Runs in UPET with PET-OMat-S gave the elastic constant C33, volume per atom, density and maximum zone-centre phonon frequency without LO shift of the 13 crystals that contain chlorine listed in the table.

| crystal | C33 (GPa) | volume per atom (Å³) | density (g/cm³) | max. phonon at Γ, no LO shift (cm⁻¹) |
|---|---|---|---|---|
| K3BaSe2Cl (P4/mmm) | 49 | 40.290 | 2.638 | 144.66 |
| YTaP2Cl2 (R-3m) | 63 | 21.950 | 5.077 | 354.91 |
| Cs2CrAgCl6 (P-3m1) | 26 | 31.303 | 3.386 | 291.69 |
| LaTaP2Cl2 (R-3m) | 72 | 23.190 | 5.403 | 373.66 |
| ScTaP2Cl2 (R-3m) | 62 | 18.949 | 5.240 | 322.36 |
| Cd2SbCl (R-3m) | 43 | 28.001 | 5.664 | 121.50 |
| CoNiPCl (P3m1) | 200 | 15.611 | 4.894 | 423.04 |
| Sr2PCl (R-3m) | 42 | 30.595 | 3.279 | 236.03 |
| Li4PCl (R-3m) | 38 | 18.372 | 1.419 | 474.17 |
| Fe2PCl (P-4m2) | 210 | 15.175 | 4.873 | 299.05 |
| Co2NCl (P3m1) | 151 | 12.884 | 5.391 | 585.66 |
| NaYBr2Cl2 (R3m) | 27 | 28.698 | 3.304 | 234.87 |
| Co2PCl (P-4m2) | 263 | 14.745 | 5.188 | 382.05 |

A larger volume per atom tended to go with a lower elastic constant C33 in this table. One case ran the other way: K3BaSe2Cl, with the larger volume per atom (40.290 Å³ against 18.372 Å³ for Li4PCl), had an elastic constant C33 of 49 GPa, higher than the 38 GPa of Li4PCl. Averaged over the 3 crystals that contain cobalt, the elastic constant C33 was 205 GPa, against 63 GPa for the rest. With one element replaced by the next one down its group, the elastic constant C33 went up each time (ScTaP2Cl2 62 GPa, YTaP2Cl2 63 GPa, LaTaP2Cl2 72 GPa).